For 8 crystals that contain silicon, the band gaps were calculated with LDA, using VASP, and are listed below. The crystal structures were relaxed beforehand with PBE. The mean atomic mass requires no calculation. It is fixed by the formula.

<table>
<tr><th>crystal</th><th>mean atomic mass (u)</th><th>band gap (eV)</th></tr>
<tr><td>MgSiN2 (Pna2_1)</td><td>20.1</td><td>3.962</td></tr>
<tr><td>Si3GeN4O2 (P1)</td><td>24.5</td><td>3.984</td></tr>
<tr><td>Si8GeC (P1)</td><td>30.9</td><td>0.000</td></tr>
<tr><td>ZrHfSi2O8 (C222)</td><td>37.8</td><td>3.533</td></tr>
<tr><td>VCoSi (half-Heusler)</td><td>46.0</td><td>0.492</td></tr>
<tr><td>CoPtSiGe (P2_1)</td><td>88.7</td><td>0.000</td></tr>
<tr><td>SiSn7 (P-43m)</td><td>107.4</td><td>0.000</td></tr>
<tr><td>La2Al2Au6SiSn (C2/m)</td><td>138.4</td><td>0.000</td></tr>
</table>

In most cases, a larger band gap goes with a lower mean atomic mass. VCoSi and Si8GeC depart from this tendency. The band gap of VCoSi is larger (0.492 eV against 0.000 eV), but its mean atomic mass is higher (46.0 u against 30.9 u).